For 7 zirconium vacancies in crystals that contain nitrogen, the table reports the outward shift of the neighbours and defect formation energy. All entries come from PBE calculations that we run in the unnamed plane-wave code.

```
crystal,crystal structure,defect,mean outward shift of neighbours (Å),defect formation energy (eV)
ZrHfNbN3,Imm2,"Zr vacancy, cell of 29 atoms",0.06,2.26
Zr2Hf3N5,R-3m,"Zr vacancy, cell of 29 atoms",0.07,2.31
Zr2Hf2N3,R3m,"Zr vacancy (3-fold site), −0.8% biaxial strain in the (0001) plane, cell of 27 atoms",0.05,3.10
Zr3TiN2,Amm2,"Zr vacancy (site 1 of 2), cell of 23 atoms",0.09,3.34
Zr3CN2,C2/m,"Zr vacancy (next to 2 C and 4 N), cell of 23 atoms",0.11,4.77
ZrHfCN,Pmn2_1,"Zr vacancy, cell of 31 atoms",0.10,5.90
Zr3Hf3N8,Imm2,"Zr vacancy (6-fold site), cell of 27 atoms",0.21,10.86
```

The largest outward shift of the neighbours belongs to the Zr vacancy in Zr3Hf3N8 (0.21 Å) and the smallest outward shift of the neighbours to the Zr vacancy in Zr2Hf2N3 (0.05 Å). The outward shift of the neighbours and the defect formation energy follow a common trend: where the outward shift of the neighbours is larger, the defect formation energy is usually higher too. The trend does not hold for the Zr vacancy in ZrHfNbN3 and the Zr vacancy in Zr2Hf2N3. Although the outward shift of the neighbours of the Zr vacancy in ZrHfNbN3 is larger (0.06 Å against 0.05 Å), its defect formation energy is lower (2.26 eV against 3.10 eV).

Defect energies refer to neutral defects, with atoms exchanged with the pure elements.